**Crystals of space group P-6m2: volume per atom and density**

For 15 crystals of space group P-6m2 I computed the volume per atom and density using PBE as implemented in VASP. The values are collected below. Mean atomic masses follow from the formulas and are given here only for comparison.

```
crystal  volume per atom (Å³)  mean atomic mass (u)  density (g/cm³)
BaCuGe                  26.74                 91.17              5.7
Bi2Te3                  38.12                160.15              7.0
Si4N5                    9.30                 20.26              3.6
NaInCd                  25.96                 83.41              5.3
Li2B3                   12.64                  9.26              1.2
MgSc2C2                 13.91                 27.65              3.3
HfB3N                   15.18                 44.99              4.9
C                        5.70                 12.01              3.5
Rh2Ir                   14.25                132.68             15.5
ScAsS                   18.84                 50.65              4.5
Cd3I2                   52.92                118.21              3.7
W5C                     14.62                155.20             17.6
Al2Cu3                  13.37                 48.92              6.1
Hf3Si2O                 16.55                101.27             10.2
KHfS2                   21.99                 70.43              5.3
```

In this set the density is lowest for Li2B3 (1.2 g/cm³) and highest for W5C (17.6 g/cm³). I see the mean atomic mass and the density rising together in most cases: a crystal with a higher mean atomic mass usually has a higher density. An exception I find is Cd3I2, whose mean atomic mass (118.21 u) is higher than that of Al2Cu3 (48.92 u) while its density (3.7 g/cm³) is lower than that of Al2Cu3 (6.1 g/cm³). Its heavier atoms would make Cd3I2 denser than Al2Cu3, but the larger volume per atom of Cd3I2, 52.92 Å³ against 13.37 Å³, reverses this.